Computed maximum atomic spin moments across crystals that contain copper

Calculations with r2SCAN in VASP 6.6.1 provided the maximum atomic spin moments of 12 crystals that contain copper, which are summarized in the table below. The geometries were taken from an earlier relaxation with PBE+U. The mean atomic mass listed in the table is not a calculated result. It follows directly from the chemical formula. These calculations say nothing about whether all of the crystals can be made, and some of them have so far been described only on paper.

```
crystal              mean atomic mass (u)  max. spin moment of an atom (μB)
MnCoCuF6 (P-31c)                       32                              4.52
Mn7CuPt2O12 (C2)                       47                              4.49
V2Mn3CuO9 (P3c1)                       32                              4.41
K4MnCu3F12 (Cmmm)                      31                              4.40
MnCuAgO3 (Pnna)                        46                              3.63
CrCu8O6 (P6_3cm)                       44                              3.18
CoCuAgF6 (P4_2nm)                      38                              2.94
Cr3NiCu4O8 (C2/m)                      37                              2.90
CrCu3F7 (C2/c)                         34                              2.86
Li8Co2Cu3O10 (Cm)                      23                              1.78
V2CuAs2O10 (P2_1/c)                    32                              1.02
VCdCu5O6 (Cc)                          44                              1.00
```

The largest maximum atomic spin moment in the table belongs to MnCoCuF6, at 4.52 μB, and the smallest to VCdCu5O6, at 1.00 μB. For these crystals, knowing the mean atomic mass says little about the maximum atomic spin moment. Among the entries, 5 contain manganese. Their mean maximum atomic spin moment is 4.29 μB, compared with 2.24 μB for the rest.